The following table contains calculated values of density and volume per atom for 6 crystals that contain selenium. The calculations were carried out in VASP 6.6.1 with PBE+SOC. The mean atomic mass is not calculated in the same way as the other columns. It is obtained from the formula alone.

| crystal | structure | mean atomic mass (u) | density (g/cm³) | volume per atom (Å³) |
|---|---|---|---|---|
| PbSe | rock salt | 143.1 | 7.977 | 29.79 |
| Pb2SeS | P4/mmm | 131.4 | 7.691 | 28.36 |
| SnPbSeS | R3m | 109.2 | 6.651 | 27.27 |
| SnSe | rock salt | 98.8 | 5.924 | 27.70 |
| GeSe | rock salt | 75.8 | 5.538 | 22.73 |
| MgSe | rock salt | 51.6 | 4.112 | 20.85 |

The smallest volume per atom in this set, 20.85 Å³, belongs to MgSe, and the largest volume per atom, 29.79 Å³, belongs to PbSe. It can be seen that density and volume per atom mostly rise together: the crystals with a higher density usually have a larger volume per atom. The trend does not hold everywhere. Compared with SnSe, SnPbSeS has a higher density (6.651 g/cm³ against 5.924 g/cm³), but its volume per atom is smaller (27.27 Å³ against 27.70 Å³). The density of a crystal is obtained by dividing the mean atomic mass by the volume per atom. If the mass is given in u and the volume in Å³, the result is multiplied by 1.6605 to get g/cm³. The series GeSe 22.73 Å³, SnSe 27.70 Å³, PbSe 29.79 Å³ shows what happens when one element is moved down its group of the periodic table: the volume per atom increases at every step. If only the 3 crystals that contain lead are considered, a mean volume per atom of 28.47 Å³ is obtained, compared with 23.76 Å³ for the remaining crystals.